## Crystals of the CsCl type that contain iridium: lattice parameters a

Table lists 9 crystals of the CsCl type that contain iridium with lattice parameters a, calculated with PBE in VASP. Note on mean atomic mass: derived from the formula only.

| crystal | a (Å) | mean atomic mass (u) |
|---|---|---|
| AuIr | 3.1845 | 195 |
| PtIr | 3.1337 | 194 |
| InIr | 3.2561 | 154 |
| IrRu | 3.0881 | 147 |
| ZrIr | 3.3048 | 142 |
| GaIr | 3.0582 | 131 |
| TiIr | 3.1191 | 120 |
| IrSi | 3.0059 | 110 |
| AlIr | 3.0159 | 110 |

In most rows a higher mean atomic mass goes with a larger lattice parameter a. PtIr vs ZrIr: the mean atomic mass of PtIr is higher (194 u vs 142 u), its lattice parameter a smaller (3.1337 Å vs 3.3048 Å). Contrary to the trend. Group series AlIr 3.0159 Å, GaIr 3.0582 Å, InIr 3.2561 Å: lattice parameter a goes up at each step.